**Results for crystals that contain copper: densities of states near the Fermi level**

For 11 crystals that contain copper, I calculated the densities of states near the Fermi level with PBE+U in GPAW, and the results are in the table below. These calculations start from structures that had already been relaxed with PBE. Keep in mind that the mean atomic mass comes from the formula, not from the calculations.

| crystal | structure | DOS within 0.2 eV of the Fermi level (states/eV per atom) | mean atomic mass (u) |
|---|---|---|---|
| MgCuO2 | R-3m | 0.75 | 30.0 |
| MgCuO2 | P3m1 | 0.18 | 30.0 |
| MgCuO2 | P-6m2 | 0.35 | 30.0 |
| CuO2 | rutile | 0.93 | 31.8 |
| CuScO2 | P4/mmm | 0.29 | 35.1 |
| CuSnF6 | R-3 | 0.48 | 37.0 |
| CuO | P4_2/mmc | 0.51 | 39.8 |
| Cu2ReMoO6 | R-3 | 0.55 | 50.5 |
| InCuO2 | P4mm | 0.33 | 52.6 |
| TiCuPbO4 | I4mm | 0.14 | 54.7 |
| LiCuOs2O6 | R32 | 0.64 | 54.7 |

In terms of density of states near the Fermi level, the range runs from 0.14 states/eV per atom for TiCuPbO4 up to 0.93 states/eV per atom for CuO2. For these crystals, the mean atomic mass does not follow the density of states near the Fermi level in any obvious way.